Crystals of three elements: Poisson's ratio, elastic constant C44 and elastic constant C12

For 14 crystals of three elements, the Poisson's ratio, elastic constant C44 and elastic constant C12 were calculated with MACE-MPA-0 in MACE 0.3.16, and the results are collected below.

| crystal | structure | Poisson's ratio | C44 (GPa) | C12 (GPa) |
|---|---|---|---|---|
| Nb6ZnSn | Pm-3 | 0.2898 | 52.2 | 73.0 |
| FeCoNi2 | P4mm | 0.3077 | 119.8 | 69.7 |
| LiSbO2 | R-3m | 0.3965 | 30.7 | 85.6 |
| MgCr2Se4 | spinel | 0.3638 | 28.1 | 57.5 |
| MnCoGe2 | P6/mmm | 0.2562 | 71.7 | 101.1 |
| AlCoAg | I4mm | 0.3117 | 67.5 | 72.7 |
| TiNb3Co8 | P-4m2 | 0.3585 | 74.7 | 160.9 |
| MgCuO2 | P3m1 | 0.3931 | 24.9 | 121.2 |
| SiGe3Sn2 | P3m1 | 0.3262 | 20.2 | 44.4 |
| TiAlPt2 | P4/mmm | 0.3307 | 108.8 | 162.0 |
| LuZrHf2 | P-6m2 | 0.2791 | 40.9 | 65.0 |
| Mn2NCl | P-4m2 | 0.3638 | 8.6 | 37.2 |
| LiCuH2 | P4/mmm | 0.2536 | 29.2 | 62.4 |
| Zr2NbO6 | P-3m1 | 0.3440 | 148.6 | 161.5 |

Among these crystals, Mn2NCl has the lowest elastic constant C12, 37.2 GPa, and TiAlPt2 the highest, 162.0 GPa. On the whole, the elastic constant C44 is higher where the elastic constant C12 is higher, although the rule is not strict. MgCuO2 and FeCoNi2 provide a counterexample. The elastic constant C12 of MgCuO2 is higher (121.2 GPa against 69.7 GPa), but the elastic constant C44 of MgCuO2 is lower (24.9 GPa against 119.8 GPa). If we separate the 3 crystals that contain niobium from the rest, their mean elastic constant C12 is 131.8 GPa, compared with 79.9 GPa for the rest.